The minimum direct gaps shown here for 6 crystals of three elements come from r2SCAN calculations run in Quantum ESPRESSO. All geometries were relaxed with r2SCAN+rVV10 first, and the values here were calculated on those. Unlike the other columns, the mean atomic mass is simply worked out from each formula.

| crystal | structure | mean atomic mass (u) | minimum direct gap (eV) |
|---|---|---|---|
| ReNCl4 | I4 | 57.00 | 1.41 |
| W2MoO6 | P3m1 | 62.18 | 1.44 |
| W2MoS6 | P3m1 | 72.89 | 1.66 |
| ScBN2 | Pmma | 20.95 | 1.70 |
| MnPS3 | C2/m | 36.42 | 2.20 |
| AlBN2 | Pmma | 16.45 | 3.08 |

The minimum direct gap and the mean atomic mass mostly move in opposite directions, so a larger minimum direct gap usually means a lower mean atomic mass. Compare W2MoS6 with ReNCl4. Although the minimum direct gap of W2MoS6 is larger (1.66 eV against 1.41 eV), its mean atomic mass is higher, at 72.89 u against 57.00 u. Among these, AlBN2 has the largest minimum direct gap (3.08 eV) and ReNCl4 has the smallest minimum direct gap (1.41 eV).